Computed band gaps for crystals of space group Cm

The table below lists the band gaps of 10 crystals of space group Cm, calculated at the PBE+D3 level with Quantum ESPRESSO. Structural relaxation preceded these calculations and was done with PBEsol. The mean atomic mass is not a calculated result but follows directly from the chemical formula.

| crystal | mean atomic mass (u) | band gap (eV) |
|---|---|---|
| MgZn2O3 | 34 | 1.45 |
| AlGa9In2N12 | 44 | 1.59 |
| Ga3InN4 | 48 | 1.08 |
| Ge4Se3S5 | 57 | 0.00 |
| Mg6Te5Se | 72 | 2.29 |
| Sn4Se3S5 | 73 | 0.52 |
| Al4BiSb3 | 85 | 0.77 |
| Ga4BiSb3 | 107 | 0.00 |
| In2Sb2Te5Se | 119 | 0.00 |
| Hg6Te5Se | 160 | 0.00 |

Although Mg6Te5Se and Sn4Se3S5 have nearly the same mean atomic mass (72 u and 73 u), their band gaps differ clearly, at 2.29 eV and 0.52 eV. A smaller band gap is mostly found in crystals whose mean atomic mass is higher. Not all pairs follow the trend. For Al4BiSb3, the mean atomic mass is higher than for Ge4Se3S5 (85 u against 57 u), while the band gap of Al4BiSb3 (0.77 eV) is larger than that of Ge4Se3S5 (0.00 eV). For the 3 crystals that contain antimony, the mean band gap amounts to 0.26 eV, whereas the other crystals have a mean of 0.99 eV.